The table lists formation energy, density and volume per atom for 13 crystals of space group P3m1. All values were calculated with PET-OMat-S in UPET.

```
crystal	formation energy (eV/atom)	density (g/cm³)	volume per atom (Å³)
Ca2SbCl	-1.54	2.8	34.8
Mg6TeSe4S	-1.20	3.1	27.4
MgZn3S4	-0.96	3.5	20.9
CdCu3S4	-0.24	4.6	19.5
Al2GaIn3Sb6	-0.11	5.0	33.3
Zn3HgTe3S	-0.40	5.8	28.9
Ge3Pb	0.19	6.2	28.6
Zn2HgTe2Se	-0.39	6.2	29.9
Ni2RuMo3Si3	-0.03	7.2	15.2
Al2NiAu	-0.17	8.5	15.1
TaGeC2	0.23	8.7	13.3
ZrWSi	0.03	9.1	18.3
NiRhRu2	0.05	11.4	13.2
```

A higher density mostly goes with a smaller volume per atom. Zn2HgTe2Se does not follow this. Its density is higher than that of MgZn3S4, 6.2 g/cm³ against 3.5 g/cm³. Yet its volume per atom is larger: 29.9 Å³ against 20.9 Å³.

Density is mean atomic mass divided by volume per atom. For Zn2HgTe2Se the volume per atom is larger than for MgZn3S4. But the mean atomic mass is 110.92 u against 43.59 u. The heavier atoms make Zn2HgTe2Se the denser crystal. Al2GaIn3Sb6 and Mg6TeSe4S likewise do not follow the tendency. For Al2GaIn3Sb6, the density is 5.0 g/cm³. For Mg6TeSe4S, it is 3.1 g/cm³. The volume per atom is 33.3 Å³ for Al2GaIn3Sb6 and 27.4 Å³ for Mg6TeSe4S. So Al2GaIn3Sb6 has the higher density, but its volume per atom is larger. Al2GaIn3Sb6 is denser than Mg6TeSe4S although its volume per atom is larger. Its atoms are heavier on average (99.89 u against 51.78 u). That is the whole reason, since density is mean atomic mass over volume per atom. Ca2SbCl has the largest volume per atom in the table, 34.8 Å³. The smallest volume per atom belongs to NiRhRu2, with 13.2 Å³. Some of these crystals exist only on paper. Calculations of this kind cannot tell which ones can be made.